The table below collects the calculated formation energy, lattice parameter a and net spin moment per atom of 15 crystals of space group P4_332, obtained with PBE in VASP. The mean atomic mass in the table is not a result of the calculations but follows from the formula.

| crystal | mean atomic mass (u) | formation energy (eV/atom) | a (Å) | net moment per atom (μB) |
|---|---|---|---|---|
| Li2Ni3Si | 36.3 | -0.337 | 6.672 | 0.000 |
| Al2Fe3B | 38.7 | -0.243 | 6.438 | 0.807 |
| Mg2Ni3B | 39.2 | -0.240 | 6.539 | 0.000 |
| Al2Co3C | 40.5 | -0.167 | 6.289 | 0.000 |
| Li2Ni3C | 33.7 | -0.121 | 6.163 | 0.000 |
| Fe2Ir3B | 116.5 | -0.004 | 6.733 | 1.149 |
| Li2Co3B | 33.6 | 0.002 | 6.299 | 0.484 |
| Co3Cu2Si | 55.3 | 0.013 | 6.578 | 0.600 |
| Zn2Co3C | 53.3 | 0.023 | 6.296 | 0.247 |
| Li2Fe3B | 32.0 | 0.069 | 6.410 | 0.949 |
| Mn2Pt3C | 117.9 | 0.086 | 6.844 | 0.000 |
| Cr2Pd3C | 72.5 | 0.269 | 6.817 | 0.000 |
| Cd2Co3C | 68.9 | 0.457 | 6.690 | 0.348 |
| Fe2Au3C | 119.1 | 0.819 | 7.020 | 0.944 |
| SrV2 | 63.2 | 1.081 | 6.588 | 0.385 |

Similar in formation energy (-0.243 eV/atom and -0.240 eV/atom), the crystals Al2Fe3B and Mg2Ni3B nonetheless differ markedly in net spin moment per atom, at 0.807 μB and 0.000 μB. No clear connection between the formation energy and the net spin moment per atom appears in these data. For the 4 crystals that contain iron, the net spin moment per atom averages 0.962 μB, whereas the other crystals average 0.188 μB.